## Crystals that contain tin: bulk modulus and density

What follows are the calculated bulk modulus and density of 9 crystals that contain tin. The method was PBEsol, and the program was VASP.

```
crystal,bulk modulus (GPa),density (g/cm³)
Co2AuSn (P4/mmm),185.55,12.84
SnPb3O (Pm-3m),61.69,10.06
Hf2SiSnO8 (I-4m2),212.26,7.39
La2CdSnO6 (P2_1/c),140.50,7.11
ZnSn3Te4 (Pm-3m),49.75,6.66
HfSi2SnO8 (Immm),248.89,6.64
CaMgSn2O6 (R3),136.49,5.38
Si2SnC3 (P6_3mc),184.03,4.82
Be2GeSnP4 (I-4),83.29,3.76
```

For this set of crystals, the bulk modulus does not track the density. A similar density does not guarantee a similar bulk modulus. ZnSn3Te4 and HfSi2SnO8 show this, with density values of 6.66 g/cm³ and 6.64 g/cm³ but bulk modulus values of 49.75 GPa and 248.89 GPa.